We calculated the maximum atomic spin moment and mean nearest-neighbour distance of 9 crystals of space group P-6m2 with PBEsol, using VASP, and collected the results in the table below. The mean atomic mass in the table comes straight from the formula, not from the calculations.

```
crystal       max. spin moment of an atom (μB)  mean atomic mass (u)  mean nearest-neighbour distance (Å)
FeCo2Ni                                   2.17                 58.10                                2.450
Y2Fe2Ni6CuPt                              2.61                 75.02                                2.477
FeCo2Pt                                   2.48                 92.20                                2.480
CoCu3                                     1.51                 62.39                                2.484
FeCo2Pd                                   2.41                 70.03                                2.487
CoRh                                      1.78                 80.92                                2.496
LaNi4Cu                                   0.15                 72.87                                2.499
NiCu9                                     0.10                 63.06                                2.499
Al3Co                                     0.39                 34.97                                2.508
```

Looking at the maximum atomic spin moment, Y2Fe2Ni6CuPt comes out on top with 2.61 μB, and NiCu9 comes last with 0.10 μB. There is a tendency for a larger mean nearest-neighbour distance to come with a smaller maximum atomic spin moment, with some exceptions. One exception is FeCo2Pt compared with FeCo2Ni: FeCo2Pt has the larger mean nearest-neighbour distance of the two (2.480 Å against 2.450 Å), yet its maximum atomic spin moment is larger (2.48 μB against 2.17 μB). Going down the group in the series FeCo2Ni 2.17 μB, FeCo2Pd 2.41 μB, FeCo2Pt 2.48 μB, the maximum atomic spin moment increases at every step. On average, the maximum atomic spin moment is 2.42 μB for the 4 crystals that contain iron and 0.79 μB for all others.